Crystals of space group R3 that contain oxygen: elastic constant C11, elastic constant C12, density and longitudinal speed of sound

Calculated with PET-OMat-S in UPET: elastic constant C11, elastic constant C12, density and longitudinal speed of sound of 15 crystals of space group R3 that contain oxygen.

```
crystal,C11 (GPa),C12 (GPa),density (g/cm³),longitudinal speed of sound (km/s)
ScTi2BiO6,267.03,151,6.2,6.0
AlFe3O6,346.10,150,4.8,8.2
ScAlFe2O6,330.04,147,4.4,8.3
Al2RuBiO6,307.52,140,7.1,6.1
CrCuGe2O6,323.84,132,5.8,6.8
FeRuBi2O6,186.81,127,8.4,4.2
TiAlBi2O6,211.09,120,8.0,4.6
LaAl2BiO6,314.48,113,7.4,6.2
ScAlBi2O6,229.16,112,7.7,4.9
LaTi2SbO6,191.42,109,5.8,5.3
ScGaBi2O6,205.36,108,7.8,4.5
LaFe2SbO6,218.00,108,6.1,5.1
ScBBi2O6,177.54,90,6.6,4.1
FeRuSb2O6,118.17,72,6.2,3.3
LiNbMoO6,115.04,18,4.4,4.7
```

- Crystals with a higher elastic constant C11 mostly have a higher elastic constant C12 as well.
- Against the trend, LaFe2SbO6 has a higher elastic constant C11 than FeRuBi2O6, 218.00 GPa against 186.81 GPa, and an elastic constant C12 that is lower, 108 GPa against 127 GPa.
- Likewise, CrCuGe2O6 does not follow the rule when set against ScTi2BiO6. Its elastic constant C11 is higher (323.84 GPa against 267.03 GPa), but its elastic constant C12 is lower (132 GPa against 151 GPa).
- Only one element changes in the series ScBBi2O6 90 GPa, ScAlBi2O6 112 GPa, ScGaBi2O6 108 GPa. The elastic constant C12 does not move in one direction down the group.

Not all of these crystals need be possible to make, and such calculations do not settle it. Some exist only on paper.